For 9 crystals of space group Imm2, I calculated the Poisson's ratio, band gap and mean nearest-neighbour distance with LDA as implemented in CP2K 2026.2. The results are collected in the following table.

| crystal | Poisson's ratio | band gap (eV) | mean nearest-neighbour distance (Å) |
|---|---|---|---|
| GaB2P3 | 0.183 | 0.4 | 2.01 |
| Si2Ge3Pb | 0.220 | 0.0 | 2.41 |
| Ga3As2P | 0.241 | 0.8 | 2.37 |
| Ga3Sb2P | 0.244 | 0.2 | 2.44 |
| Al3As2P | 0.261 | 1.4 | 2.38 |
| Al2InAs3 | 0.271 | 1.1 | 2.46 |
| In3AsP2 | 0.294 | 0.2 | 2.54 |
| In3As2P | 0.296 | 0.0 | 2.56 |
| ZnCd2Te3 | 0.332 | 0.8 | 2.67 |

The Poisson's ratio ranges from 0.183 for GaB2P3 to 0.332 for ZnCd2Te3. There is a general tendency for the mean nearest-neighbour distance to be larger when the Poisson's ratio is higher. The tendency does not hold for Ga3As2P and Si2Ge3Pb. The Poisson's ratio of Ga3As2P is higher (0.241, against 0.220 for Si2Ge3Pb). Its mean nearest-neighbour distance is smaller (2.37 Å, against 2.41 Å). Replacing one element by the elements below it in the same group does not change the Poisson's ratio in one direction, as the series Al3As2P 0.261, Ga3As2P 0.241, In3As2P 0.296 shows.

As is usual for LDA, the calculated band gaps are likely smaller than measured values.